Here we collect calculated Poisson's ratio, elastic constant C44, Debye temperature and band gap for 10 crystals that contain scandium. The calculations used PW91 and were run in SIESTA.

| crystal | structure | Poisson's ratio | C44 (GPa) | elastic Debye temperature (K) | band gap (eV) |
|---|---|---|---|---|---|
| ScH2F | P4/mmm | 0.292 | 13.88 | 525.45 | 2.222 |
| ScIn3 | Cu3Au type | 0.334 | 19.76 | 202.87 | 0.000 |
| ScV2BrN2 | P-6m2 | 0.323 | 22.21 | 468.59 | 0.000 |
| ScInO3 | R3c | 0.315 | 66.26 | 502.90 | 2.520 |
| ScInN2 | R-3m | 0.256 | 80.85 | 580.35 | 1.829 |
| Sc2InN3 | P-3m1 | 0.244 | 89.99 | 644.77 | 1.044 |
| ScAlO3 | R3c | 0.262 | 99.31 | 775.95 | 4.694 |
| Sc2AlN3 | P-3m1 | 0.213 | 133.76 | 885.94 | 0.422 |
| Sc2InN3 | I4/mmm | 0.226 | 136.67 | 671.95 | 0.556 |
| YSc2N3 | I4/mmm | 0.194 | 144.29 | 743.30 | 0.000 |

For this set of crystals, the band gap does not follow the Debye temperature in any obvious way. Averaged over the 6 crystals that contain nitrogen, the band gap is 0.642 eV. For the remaining crystals the mean is 2.359 eV.